# Bulk modulus, shear modulus and mean nearest-neighbour distance for a set of crystals of three elements

The bulk modulus, shear modulus and mean nearest-neighbour distance in the following table were computed in UPET with PET-OMat-S, for 17 crystals of three elements.

| crystal | bulk modulus (GPa) | shear modulus (GPa) | mean nearest-neighbour distance (Å) |
|---|---|---|---|
| CrRuB8 (P2/m) | 262.14 | 183.5 | 1.816 |
| LaGdB12 (Fm-3m) | 163.80 | 93.5 | 1.846 |
| FeNi2B3 (C2/m) | 265.13 | 121.4 | 1.957 |
| VSbC2 (P6_3mc) | 107.89 | 38.2 | 2.032 |
| TaCrN2 (Pmm2) | 282.15 | 183.7 | 2.131 |
| Sc3In2N5 (Immm) | 178.59 | 114.4 | 2.265 |
| Co7W3Mo3 (R3m) | 235.85 | 118.4 | 2.486 |
| Ti3SeS2 (P-6m2) | 126.35 | 92.7 | 2.501 |
| AlCo2Ir (Immm) | 190.22 | 83.2 | 2.508 |
| Fe2CoCu (P2/m) | 153.15 | 41.0 | 2.517 |
| Co3Ni2Pd2 (R3m) | 186.24 | 81.4 | 2.526 |
| Al5NiCu2 (Pmm2) | 107.02 | 36.8 | 2.528 |
| TaAlRu2 (Heusler) | 232.61 | 121.5 | 2.678 |
| Al9Ni2Pt (P4/mmm) | 118.36 | 32.6 | 2.700 |
| TiAgPt2 (P-6m2) | 138.79 | 40.8 | 2.721 |
| YPdBi (half-Heusler) | 72.87 | 38.7 | 2.916 |
| Na2SnPb (P6_3/mmc) | 23.11 | 3.9 | 3.166 |

Looking down the columns, the crystals with the larger mean nearest-neighbour distance usually have the lower shear modulus. Compare TaAlRu2 and VSbC2: the mean nearest-neighbour distance is larger for TaAlRu2 (2.678 Å, against 2.032 Å), but the shear modulus is higher (121.5 GPa, against 38.2 GPa).